# Computed density of states near the Fermi level, maximum atomic spin moment and mean nearest-neighbour distance in films with (110) faces

Here I collect 9 films with (110) faces together with their density of states near the Fermi level, maximum atomic spin moment and mean nearest-neighbour distance. All values come from my own PBEsol calculations in GPAW 26.7.0.

```
crystal         crystal structure                     film  DOS within 0.2 eV of the Fermi level (states/eV per atom)  max. spin moment of an atom (μB)  mean nearest-neighbour distance (Å)
MnAlAu2(110)              Heusler                    4.4 Å                                                      0.477                              3.95                               2.6947
MnTe(110)               rock salt                    5.9 Å                                                      0.793                              3.95                               2.7246
Fe3Co5Pt2(110)                  –  10 Å, Pt at the surface                                                      0.915                              2.75                               2.3955
Fe3Si(110)                  Fm-3m                    3.9 Å                                                      1.115                              2.59                               2.3838
Fe(110)                       bcc                   17.7 Å                                                      1.030                              2.43                               2.4204
Co3Pd(110)                   Pmmm                    6.2 Å                                                      1.112                              1.87                               2.4192
AlCoCu(110)          half-Heusler                    9.7 Å                                                      0.840                              1.03                               2.3361
Ni(110)                       fcc                   11.0 Å                                                      1.814                              0.78                               2.3975
V2MnCo(110)                P4/mmm                    4.0 Å                                                      0.963                              0.00                               2.3101
```

On the whole, crystals with a larger maximum atomic spin moment also have a larger mean nearest-neighbour distance, though the rule is not strict. I would point to Fe3Co5Pt2(110) and Fe(110) as a case that goes against this. Although Fe3Co5Pt2(110) has the larger maximum atomic spin moment (2.75 μB, compared with 2.43 μB), its mean nearest-neighbour distance (2.3955 Å) is smaller than that of Fe(110) (2.4204 Å). Of the crystals in the table, MnTe(110) has the largest mean nearest-neighbour distance (2.7246 Å) and V2MnCo(110) the smallest (2.3101 Å).